This table collects calculated work function and density of states near the Fermi level for 7 films with (010) faces. The calculations used WC and were carried out in GPAW. Before the present calculations, each structure was relaxed with PBE.

```
crystal	crystal structure	film	work function (eV)	DOS within 0.2 eV of the Fermi level (states/eV per atom)
HfNbC2(010)	Pmmn	4.6 Å	3.477	0.41
ZrSi(010)	–	8 Å, Si at the surface	3.583	0.47
TiSi(010)	Cmmm	4.2 Å	3.642	0.53
FeSb2(010)	Pnnm	9.8 Å	4.668	0.80
NbW(010)	Cmme	9.1 Å	4.690	0.94
TaW(010)	Cmmm	6.9 Å	4.896	0.94
PtSi(010)	Pnma	7.3 Å	4.928	0.40
```

Of the crystals in the table, PtSi(010) has the largest work function, at 4.928 eV, and HfNbC2(010) has the smallest work function, at 3.477 eV. Sorting by density of states near the Fermi level does not produce any recognizable order in the work function.